Calculated band gap and surface energy across films with (110) faces

Here we have 12 films with (110) faces. Their band gap and surface energy were computed with RPBE, using SIESTA 5.4.2.

```
crystal,crystal structure,film,band gap (eV),surface energy (J/m²)
Sn4PbTe5(110),I4/mmm,12.9 Å,0.757,0.053
TiO2(110),rutile,13.1 Å,2.058,0.225
KNaAu2(110),P4/mmm,5.3 Å,0.218,0.256
SiGeO4(110),I4_1md,4.3 Å,2.757,0.573
SrHg(110),CsCl type,14.2 Å,0.000,0.700
AgAu(110),P4/mmm,10.3 Å,0.000,0.874
ZrSiO4(110),I4_1/amd,4.7 Å,3.761,1.028
BSb(110),zinc blende,9.2 Å,0.346,1.074
CrAu4(110),I4/m,13.8 Å,0.000,1.093
WMoSi4(110),C2/m,8.9 Å,0.000,2.094
AlN(110),zinc blende,4.7 Å,1.695,2.358
LuN(110),rock salt,10.1 Å,0.487,2.362
```

The surface energy and the band gap appear to vary independently across this table. Of all entries, LuN(110) has the highest surface energy, at 2.362 J/m², and Sn4PbTe5(110) the lowest, at 0.053 J/m².